### Lithium vacancies: outward shift of the neighbours and defect formation energy

Here are 15 lithium vacancies together with their outward shift of the neighbours and defect formation energy. These values are calculated, not measured: the method is PET-OMat-S, and the program is UPET.

```
crystal     crystal structure                                                                                                 defect  mean outward shift of neighbours (Å)  defect formation energy (eV)
Li6BiSb                  R-3m  Li vacancy (next to 1 Bi, 10 Li and 3 Sb), −0.5% biaxial strain in the (0001) plane, cell of 31 atoms                                 -0.17                         0.785
Li2Ga                    Cmcm                                                            Li vacancy (14-fold site), cell of 35 atoms                                 -0.13                         0.229
Li3Bi                P6_3/mmc                                                            Li vacancy (11-fold site), cell of 23 atoms                                 -0.06                         1.301
Li2Zn2AsP                 R3m                  Li vacancy (10-fold site), +1.2% biaxial strain in the (0001) plane, cell of 23 atoms                                 -0.05                         1.609
Li3Mg2                   C2/m                                                  Li vacancy (next to 10 Li and 4 Mg), cell of 34 atoms                                 -0.04                         0.648
LiMnPd2               Heusler                                                                           Li vacancy, cell of 31 atoms                                 -0.03                         1.626
LiBeAs                 P4/nmm                                                                           Li vacancy, cell of 47 atoms                                 -0.01                         1.210
LiBr                rock salt                                                                           Li vacancy, cell of 53 atoms                                  0.06                        -1.159
Li4BrCl3                 Cmmm                                                   Li vacancy (next to 1 Br and 5 Cl), cell of 31 atoms                                  0.07                         3.445
Li2BrCl                  R-3m                                                                           Li vacancy, cell of 27 atoms                                  0.08                         3.610
Li6VCl8                 Fm-3m                                                                           Li vacancy, cell of 29 atoms                                  0.08                         1.951
LiO                  P6_3/mmc                                                             Li vacancy (site 1 of 2), cell of 31 atoms                                  0.09                         3.459
LiAuS                    Fddd                                                                           Li vacancy, cell of 23 atoms                                  0.09                         2.343
BaLi2Ta2O7             I4/mmm                                                                           Li vacancy, cell of 23 atoms                                  0.12                         4.363
Li8PbO6                   R-3                                                             Li vacancy (3-fold site), cell of 29 atoms                                  0.17                         3.739
```

Reading down the defect formation energy column, the Li vacancy in BaLi2Ta2O7 has the highest value at 4.363 eV, and the Li vacancy in LiBr has the lowest at -1.159 eV. There is a clear tendency here: where the defect formation energy is higher, the outward shift of the neighbours is usually larger too.

An exception appears with the Li vacancy in Li3Bi and the Li vacancy in LiBr. Although the Li vacancy in Li3Bi has the higher defect formation energy (1.301 eV against -1.159 eV), its outward shift of the neighbours of -0.06 Å is smaller than the 0.06 Å of the Li vacancy in LiBr. The mean defect formation energy is 3.854 eV for the 3 crystals that contain oxygen and 1.466 eV for those that do not. The defects are neutral, and their energies are for atoms exchanged with the pure elements.